### Mean nearest-neighbour distance and surface energy of films that contain oxygen

The values in this table were calculated, not taken from elsewhere: mean nearest-neighbour distance and surface energy for 16 films that contain oxygen, from MACE-MPA-0 runs in MACE.

```
crystal           crystal structure    film  mean nearest-neighbour distance (Å)  surface energy (J/m²)
SiO2(100)                    rutile  14.7 Å                                 1.76                   0.96
SiGeO4(100)                    Cmmm  12.1 Å                                 1.79                   1.09
Li2GeO3(100)                 Cmc2_1   9.7 Å                                 1.81                   0.61
GeSnO4(100)                  Pmn2_1   4.6 Å                                 1.83                   1.46
AlGaO3(100)                    C2/m   5.9 Å                                 1.85                   0.58
VO2(100)                   P4_2/mnm  11.5 Å                                 1.87                   0.77
GaInCu2O4(10-10)              P-3m1   5.4 Å                                 1.90                   0.55
MgZn2O3(010)                   Imm2   9.7 Å                                 1.95                   0.94
CrPbO4(010)                    Cmmm   6.7 Å                                 2.00                   0.50
ZrO2(100)                    Pca2_1   8.0 Å                                 2.04                   1.01
BaMnO3(11-20)              P6_3/mmc   5.8 Å                                 2.07                   0.85
SrHfO3(100)                  I4/mcm   8.6 Å                                 2.13                   1.22
BaSrZrHfO6(100)                 I-4   8.8 Å                                 2.15                   1.11
PbO2(010)                      Pbcn  11.9 Å                                 2.16                   0.82
PaSO(110)              half-Heusler  10.5 Å                                 2.32                  −1.02
La2O3(0001)                   P-3m1   6.2 Å                                 2.43                   0.64
```

La2O3(0001) had the largest mean nearest-neighbour distance in the table (2.43 Å), and SiO2(100) had the smallest mean nearest-neighbour distance (1.76 Å). Plotting the surface energy against the mean nearest-neighbour distance for these crystals gave no clear pattern.